Calculated with MACE-MPA-0 in MACE, the change in volume per atom and distance to the site's neighbours of 16 point defects in crystals that contain nitrogen are collected in the table below.

```
crystal     crystal structure                      defect  change in volume (%)  mean distance to neighbours (Å)
YSc3AlN5                   Cm  Mn-doped, cell of 30 atoms                  −1.8                             2.15
HfNbCN                   P3m1                     11.1% W                  −0.4                             2.21
Zr2HfN3                  C2/m                     5.56% O                   0.3                             2.38
Hf3TiN4                 Pm-3m   C-doped, cell of 32 atoms                   0.3                             2.20
Hf2TiN3                P2_1/m                    12.5% Zr                   0.4                             2.29
AlGaIn2N4                 I-4                    12.5% Cd                   0.4                             2.24
GaAl3N4                 Pm-3m  Mg-doped, cell of 32 atoms                   0.5                             2.11
Zr2HfCrN4                 R3m  Co-doped, cell of 32 atoms                   0.7                             2.22
AlGa2In2N5               Imm2                       10% C                   0.9                             2.06
MoN                    P6_3mc  Na-doped, cell of 32 atoms                   1.1                             2.24
YAl7N8                   Cmmm                     6.25% C                   1.2                             2.13
ScInN2                   R-3m  Cd-doped, cell of 28 atoms                   1.7                             2.41
FeAg3C6N6               P-31m   P-doped, cell of 32 atoms                   2.7                             1.50
AlGa5N6                  P3m1  Ge-doped, cell of 48 atoms                   3.2                             2.26
Ti8CN3                   Cmmm   S-doped, cell of 24 atoms                   4.2                             2.27
Hf2TiVN4                 P2/m  Bi-doped, cell of 32 atoms                   5.2                             2.37
```

Distance to the site's neighbours shows no clear dependence on change in volume per atom here. The largest distance to the site's neighbours in the table belongs to Cd-doped ScInN2 (2.41 Å), the smallest to P-doped FeAg3C6N6 (1.50 Å). Averaged over the 3 crystals that contain carbon, the distance to the site's neighbours is 1.99 Å. For the rest it is 2.24 Å.